## Calculated Fermi velocity and net spin moment per atom of crystals of two elements

Calculated values of the Fermi velocity and net spin moment per atom are presented for 17 crystals of two elements. The calculations were carried out with VASP at the PBE level.

| crystal | mean Fermi velocity (×10⁵ m/s) | net moment per atom (μB) |
|---|---|---|
| MnSi (zinc blende) | 4.85 | 1.28 |
| CrP (P6_3/mmc) | 3.69 | 1.38 |
| Co2Pd (P-3m1) | 3.66 | 1.26 |
| FeCu2 (fluorite) | 3.37 | 0.97 |
| MnRu3 (Cmmm) | 3.17 | 1.01 |
| AlCo3 (Immm) | 2.77 | 1.08 |
| FeSi (P6_3/mmc) | 2.75 | 0.72 |
| VTe2 (CdI2 type) | 2.67 | 0.30 |
| MoP (zinc blende) | 2.62 | 0.46 |
| HoB2 (P6/mmm) | 2.59 | 1.25 |
| FeNi3 (Pmmm) | 2.59 | 1.14 |
| Co3Cu (I4/mmm) | 2.46 | 1.27 |
| TiCo3 (Cu3Au type) | 2.43 | 0.69 |
| Ni3Ru (R-3m) | 2.34 | 0.28 |
| NiPd (Pmmn) | 2.21 | 0.53 |
| Ni3Sn (R-3m) | 1.86 | 0.26 |
| TiCu (NiAs type) | 1.59 | 0.43 |

MnSi shows the highest Fermi velocity of the set (4.85 ×10⁵ m/s). At the other end lies TiCu, with 1.59 ×10⁵ m/s. A larger net spin moment per atom is, for the most part, accompanied by a higher Fermi velocity.

Co3Cu and FeCu2 run counter to this tendency. The net spin moment per atom of Co3Cu (1.27 μB) exceeds that of FeCu2 (0.97 μB), whereas the Fermi velocity of Co3Cu (2.46 ×10⁵ m/s) is lower than that of FeCu2 (3.37 ×10⁵ m/s). Another deviation concerns TiCo3 and VTe2. Although the net spin moment per atom of TiCo3 is larger (0.69 μB versus 0.30 μB), its Fermi velocity is lower (2.43 ×10⁵ m/s versus 2.67 ×10⁵ m/s).